**Computed values of distance to the site's neighbours and density of states near the Fermi level for point defects in crystals that contain ruthenium**

Calculations with r2SCAN in VASP yield the distance to the site's neighbours and density of states near the Fermi level of 11 point defects in crystals that contain ruthenium, which the table collects.

| crystal | crystal structure | defect | mean distance to neighbours (Å) | DOS within 0.4 eV of the Fermi level (states/eV per atom) |
|---|---|---|---|---|
| Ta2NbRu3 | P4/mmm | Mn-doped, cell of 24 atoms | 2.92 | 0.867 |
| RuO2 | rutile | 25% Zr | 2.08 | 0.617 |
| Al4RhRu3 | Im-3m | Ni-doped, cell of 32 atoms | 2.57 | 0.616 |
| BaRu2As2 | I4/mmm | 25% Zn | 2.49 | 0.510 |
| HfRuP | P-62m | As-doped, cell of 27 atoms | 2.68 | 0.458 |
| Ti5NbRu6 | I4/mmm | 20% Hf | 2.73 | 0.453 |
| IrRuO4 | P-42_1m | Sb-doped, cell of 24 atoms | 2.00 | 0.435 |
| Al2CoRu | R-3m | Fe-doped, cell of 32 atoms | 2.70 | 0.405 |
| TiRu | CsCl type | 12.5% Zn | 2.66 | 0.338 |
| Al2PtRu | Heusler | 12.5% Ga | 2.61 | 0.315 |
| RuB2 | Pmmn | Mn-doped, cell of 24 atoms | 2.13 | 0.210 |

Knowing the density of states near the Fermi level of a crystal here says little about its distance to the site's neighbours. No crystal here exceeds Mn-doped Ta2NbRu3 in density of states near the Fermi level, and none falls below Mn-doped RuB2.